### Results for point defects in crystals that contain tantalum: density of states near the Fermi level and change in volume per atom

Calculations with PBE in GPAW 26.7.0 give the density of states near the Fermi level and change in volume per atom listed below for 11 point defects in crystals that contain tantalum.

| crystal | crystal structure | defect | DOS within 0.4 eV of the Fermi level (states/eV per atom) | change in volume (%) |
|---|---|---|---|---|
| Ta | bcc | 12.5% Zr | 1.420 | 2.353 |
| TaC | rock salt | W-doped, cell of 32 atoms | 0.316 | -0.473 |
| ZrTaAlC | P-3m1 | 25% Pb | 0.395 | 2.477 |
| TaWMo2 | Heusler | Mn-doped, cell of 32 atoms | 0.492 | -0.839 |
| Ta3Nb3As2P4 | Cm | 16.7% Hf | 0.289 | 1.077 |
| Ti2Ta2NbC5 | C2/m | 20% B | 0.307 | 1.826 |
| Ti3Ta3Al2C4 | P-3m1 | 16.7% Ga | 0.296 | -0.153 |
| TaAgS3 | Cmcm | 8.33% P | 0.182 | -0.558 |
| TaNbAl6 | P4/mmm | 4.17% Zn | 0.193 | -0.019 |
| TaNbP2 | Imm2 | 25% As | 0.243 | 2.578 |
| Ta2NbGe6 | C222 | Al-doped, cell of 36 atoms | 0.344 | -0.083 |

No clear connection between the change in volume per atom and the density of states near the Fermi level can be seen among these crystals. Of all crystals listed, Ta with 12.5% Zr has the highest density of states near the Fermi level (1.420 states/eV per atom), while TaAgS3 with 8.33% P has the lowest (0.182 states/eV per atom).